The values in the table were not taken from experiment but calculated with LDA in CP2K: they gave the Fermi velocity and net spin moment per atom of 10 crystals of three elements. We took the crystal structures as previously relaxed with PBE.

| crystal | structure | mean Fermi velocity (×10⁵ m/s) | net moment per atom (μB) |
|---|---|---|---|
| CrGeTe2 | P-3m1 | 4.896 | 0.996 |
| Fe2CoNi | P4/mmm | 2.501 | 2.038 |
| MnCrTe2 | P-3m1 | 3.996 | 1.949 |
| ZnFeCo2 | P4/mmm | 2.677 | 1.311 |
| Al2CoNi | P4/mmm | 4.361 | 0.122 |
| TiCo2Sn | Heusler | 3.021 | 0.498 |
| Mn2CdHg | Heusler | 4.520 | 0.000 |
| Cr2BiP | P-6m2 | 3.737 | 1.508 |
| TiMnCo2 | Heusler | 2.988 | 1.252 |
| GaCo2Sn | P4/mmm | 4.315 | 0.359 |

In this set, the net spin moment per atom ranged from 0.000 μB for Mn2CdHg to 2.038 μB for Fe2CoNi. On the whole, the net spin moment per atom was smaller where the Fermi velocity was higher. One exception was MnCrTe2. Its Fermi velocity of 3.996 ×10⁵ m/s was higher than the 2.988 ×10⁵ m/s of TiMnCo2, but its net spin moment per atom of 1.949 μB was larger than the 1.252 μB of TiMnCo2.